# Computed electron affinity, band gap and ionisation energy for films with (100) faces that contain oxygen

For 6 films with (100) faces that contain oxygen, we calculated the electron affinity, band gap and ionisation energy. The calculations used vdW-DF2 and were carried out in SIESTA 5.4.2. The crystal structures were relaxed beforehand with PBEsol.

<table>
<tr><th>crystal</th><th>crystal structure</th><th>film</th><th>electron affinity (eV)</th><th>band gap (eV)</th><th>ionisation energy (eV)</th></tr>
<tr><td>Mg5ZnO6(100)</td><td>C2/m</td><td>6.3 Å</td><td>2.003</td><td>3.25</td><td>5.3</td></tr>
<tr><td>Mg2SiSnO6(100)</td><td>–</td><td>10 Å, Sn at the surface</td><td>4.374</td><td>2.33</td><td>6.7</td></tr>
<tr><td>MgSiO3(100)</td><td>–</td><td>10 Å, Si at the surface</td><td>3.600</td><td>3.18</td><td>6.8</td></tr>
<tr><td>Mg2SiGeO6(100)</td><td>–</td><td>10 Å, Ge at the surface</td><td>4.398</td><td>2.58</td><td>7.0</td></tr>
<tr><td>Mg2TiSiO6(100)</td><td>–</td><td>10 Å, Ti at the surface</td><td>3.998</td><td>3.03</td><td>7.0</td></tr>
<tr><td>Ga2O3(100)</td><td>C2/m</td><td>11.9 Å</td><td>5.267</td><td>2.14</td><td>7.4</td></tr>
</table>

- The electron affinity spans a range from 2.003 eV for Mg5ZnO6(100) to 5.267 eV for Ga2O3(100).
- Crystals with a larger electron affinity tend to have a smaller band gap.
- Mg2SiGeO6(100) and Mg2SiSnO6(100) break the pattern. The electron affinity of Mg2SiGeO6(100), 4.398 eV, is larger than the 4.374 eV of Mg2SiSnO6(100). Even so, its band gap is larger: 2.58 eV against 2.33 eV.